Band gap and effective electron mass of crystals that contain indium

This table contains calculated values of the band gap and effective electron mass for 6 crystals that contain indium. The calculations were made with revPBE+D3(BJ) in GPAW 26.7.0. All structures had been relaxed with PBEsol before the values were calculated. Unlike the other values, the mean atomic mass is obtained from the formula alone.

```
crystal            band gap (eV)  mean atomic mass (u)  electron mass (mₑ)
Ga2InAsP2 (P3m1)             0.8                  65.2               0.073
Ga5InAs2P4 (Cm)              0.9                  61.4               0.092
GaInCu2O4 (P-3m1)            0.5                  47.0               0.458
AlIn3O6 (R3)                 1.9                  46.7               0.217
AlInO3 (R3c)                 2.6                  38.0               0.294
Al3InO6 (R3)                 3.8                  29.2               0.366
```

An effective electron mass of 0.458 mₑ is calculated for GaInCu2O4, the largest value in the table. The smallest, 0.073 mₑ, belongs to Ga2InAsP2. The mean atomic mass mostly decreases as the effective electron mass increases. This does not hold for GaInCu2O4 and AlInO3. The effective electron mass of GaInCu2O4 is larger, 0.458 mₑ against 0.294 mₑ, while its mean atomic mass is higher, 47.0 u against 38.0 u.